This table collects 14 point defects in crystals that contain gallium together with their density of states near the Fermi level and substitution energy. The values come from calculations with PBEsol, run in VASP 6.6.1.

| crystal | crystal structure | defect | DOS within 0.4 eV of the Fermi level (states/eV per atom) | substitution energy (eV) |
|---|---|---|---|---|
| AlGaPN | Pm | C-doped, cell of 32 atoms | 0.1 | 2.06 |
| Zr3Nb2Ga3 | P6_3/mcm | Cd-doped, cell of 32 atoms | 0.7 | 1.90 |
| LaGa2PtIr | Cmme | Cu-doped, cell of 30 atoms | 0.5 | 1.47 |
| MgGaAu | P-62m | Cu-doped, cell of 27 atoms | 0.3 | 0.62 |
| Ga3Pt2 | P-3m1 | Ni-doped, cell of 30 atoms | 0.2 | 0.59 |
| Li3Ga2 | R-3m | Cu-doped, cell of 35 atoms | 0.2 | 0.57 |
| Ti4AlGa3 | Pmmm | Sn-doped, cell of 32 atoms | 0.7 | 0.54 |
| GaIn3GeTe5 | Imm2 | As-doped, cell of 30 atoms | 0.4 | 0.43 |
| Li2Ga2InAs | P3m1 | Si-doped, cell of 36 atoms | 0.3 | 0.40 |
| Ga2AsN | R3m | Sn-doped, cell of 28 atoms | 0.1 | 0.33 |
| GaInPt | half-Heusler | Zn-doped, cell of 24 atoms | 0.4 | 0.20 |
| Ga3Pt5 | Cmmm | Zn-doped, cell of 32 atoms | 0.3 | −0.06 |
| GaNiPdAs | Pmn2_1 | Pt-doped, cell of 32 atoms | 0.3 | −0.07 |
| LiGa2Ir | Heusler | Si-doped, cell of 32 atoms | 0.4 | −0.12 |

If you compare the substitution energy with the density of states near the Fermi level, no clear pattern shows up in this table. The substitution energy runs from −0.12 eV for Si-doped LiGa2Ir up to 2.06 eV for C-doped AlGaPN.

For these defect energies, the defects are neutral and the atoms are exchanged with the pure elements.